The substitution energy and maximum atomic spin moment given here for 6 selenium-doped crystals that contain bromine are calculated values, obtained with PBE+D3(BJ) in VASP.

| crystal | crystal structure | defect | substitution energy (eV) | max. spin moment of an atom (μB) |
|---|---|---|---|---|
| MgBr2 | CdI2 type | Se-doped, −0.5% biaxial strain in the (0001) plane, cell of 27 atoms | 2.798 | 0.452 |
| CdHgI2Br2 | P-4m2 | Se-doped, cell of 24 atoms | 1.889 | 0.477 |
| CdHgBr4 | P-4m2 | Se-doped, +0.75% biaxial strain in the (001) plane, cell of 24 atoms | 1.752 | 0.478 |
| ZrHfBr8 | P2 | Se-doped, cell of 40 atoms | 2.495 | 0.483 |
| MgCdI2Br2 | Pmm2 | Se-doped, cell of 24 atoms | 1.850 | 0.485 |
| VPBr | P6_3mc | Se-doped, cell of 24 atoms | 0.145 | 0.507 |

With 2.798 eV, the substitution energy of Se-doped MgBr2 is the highest in the table. That of Se-doped VPBr, 0.145 eV, is the lowest. A higher substitution energy is in general accompanied by a smaller maximum atomic spin moment. One departure is seen for Se-doped ZrHfBr8, whose substitution energy of 2.495 eV is higher than the 1.889 eV of Se-doped CdHgI2Br2, while its maximum atomic spin moment of 0.483 μB is larger than the 0.477 μB of Se-doped CdHgI2Br2. The energies listed are for neutral defects, the atoms being exchanged with the pure elements.